For 15 crystals of space group P3m1, we calculated the Debye temperature, mean nearest-neighbour distance and elastic constant C44 using PBEsol as implemented in VASP 6.6.1, and the results are collected here.

| crystal | elastic Debye temperature (K) | mean nearest-neighbour distance (Å) | C44 (GPa) |
|---|---|---|---|
| AlGaIn2Sb4 | 219.2 | 2.7055 | 19 |
| Cd3HgTeSe3 | 161.0 | 2.6652 | 12 |
| MgCdTeSe | 178.1 | 2.6412 | 11 |
| NaLi5As2 | 398.7 | 2.5878 | 19 |
| Al5BSb6 | 283.9 | 2.5695 | 24 |
| MgCd2S3 | 245.1 | 2.4841 | 15 |
| Si3Sn | 389.4 | 2.4167 | 36 |
| MgZn2TeS2 | 281.9 | 2.4115 | 20 |
| AlGa2As2P | 376.3 | 2.4065 | 39 |
| GaAlP2 | 465.9 | 2.3592 | 38 |
| WMoSiC | 568.7 | 2.2790 | 224 |
| Zr2NbCN2 | 705.0 | 2.2455 | 208 |
| Hf2NbC2N | 594.3 | 2.2400 | 218 |
| Ta3MoN2 | 404.5 | 2.1402 | 114 |
| Ga2PN | 451.5 | 2.0637 | 52 |

Among these crystals, Zr2NbCN2 has the highest Debye temperature (705.0 K) and Cd3HgTeSe3 the lowest (161.0 K). The elastic constant C44 and the Debye temperature broadly rise together: where the elastic constant C44 is higher, the Debye temperature is mostly higher. Compare Al5BSb6 and NaLi5As2: the elastic constant C44 is higher for Al5BSb6 (24 GPa against 19 GPa), while the Debye temperature of Al5BSb6 is lower (283.9 K against 398.7 K).

Some of the crystals considered here exist only on paper, and calculations like these cannot show whether all of them can be made.